The table below lists the density of states near the Fermi level, distance to the site's neighbours and change in volume per atom of 7 point defects in crystals that contain carbon, all calculated with PBEsol in CP2K 2026.2.

```
crystal,crystal structure,defect,DOS within 0.4 eV of the Fermi level (states/eV per atom),mean distance to neighbours (Å),change in volume (%)
Si5GeC4,Cm,"P-doped, cell of 30 atoms",0.130,1.839,-0.6
Si5C,P-6m2,"P-doped, cell of 36 atoms",0.178,2.270,-0.3
TaMoC2,P-6m2,25% Nb,0.500,2.260,0.1
TaC,rock salt,"Na-doped, cell of 54 atoms",0.277,2.285,0.2
VWC2,Pmm2,25% B,0.786,2.171,2.5
Ta3CN2,Amm2,8.33% Bi,0.286,2.411,2.8
Ti4C3,C2/m,"25% Pb, +3% biaxial strain in the (10-10) plane",0.562,2.329,8.6
```

There is a general tendency here: where the density of states near the Fermi level is higher, the change in volume per atom is usually larger as well. Comparing TaMoC2 with 25% Nb and Na-doped TaC shows an exception. The density of states near the Fermi level is higher for TaMoC2 with 25% Nb (0.500 states/eV per atom) than for Na-doped TaC (0.277 states/eV per atom). The change in volume per atom, however, is smaller for TaMoC2 with 25% Nb (0.1 %) than for Na-doped TaC (0.2 %).